Computed formation energy and volume per atom for crystals that contain germanium

For 17 crystals that contain germanium, we calculate the formation energy and volume per atom with WC, running the calculations in SIESTA 5.4.2, and collect the results in the table below. The mean atomic mass is simple arithmetic on the formula, not an output of the calculations.

```
crystal         structure  formation energy (eV/atom)  volume per atom (Å³)  mean atomic mass (u)
TaNb3Ge4Bi2Sb2       I4mm                      -0.208                 19.75                   118
NiMoGe4              R-3m                       0.075                 16.58                    74
Pt2SiGe            P2_1/c                      -0.578                 15.82                   123
LiIn2Ge2         I4_1/amd                       0.034                 23.12                    76
Si5Ge6Pb               Cm                       0.100                 23.17                    65
GeTe            NiAs type                      -0.051                 27.14                   100
GeBi2Te2Se2         I-4m2                      -0.093                 30.73                   129
Si7Ge                P3m1                       0.018                 20.62                    34
Pd2SiGe            Pmc2_1                      -0.505                 15.44                    78
GeSn2C                R3m                       0.665                 22.52                    81
Mg2Ge3Sn3O8            Pm                      -1.547                 14.49                    47
Ni2Pd2SiGe           P4mm                      -0.567                 13.01                    72
HfTi3Si2Ge2          Pmm2                      -0.528                 15.82                    65
PdGe2              I4/mcm                      -0.211                 16.86                    84
Mg2SiGeO6            C2/m                      -2.381                  8.83                    25
TiCoNi2Ge4             Pm                      -0.240                 13.98                    64
Pd5RuGe3             Amm2                      -0.410                 14.96                    95
```

No crystal here has a formation energy above that of GeSn2C, 0.665 eV/atom, and none falls below that of Mg2SiGeO6, -2.381 eV/atom. Crystals with a larger volume per atom mostly have a higher formation energy as well. Compare Pt2SiGe with TiCoNi2Ge4. The volume per atom is larger for Pt2SiGe, 15.82 Å³ against 13.98 Å³, and still the formation energy of Pt2SiGe is lower: -0.578 eV/atom against -0.240 eV/atom. Compare GeBi2Te2Se2 with NiMoGe4 and the rule fails again. The volume per atom is larger for GeBi2Te2Se2, 30.73 Å³ rather than 16.58 Å³. The formation energy, however, is lower for GeBi2Te2Se2: -0.093 eV/atom, where NiMoGe4 has 0.075 eV/atom.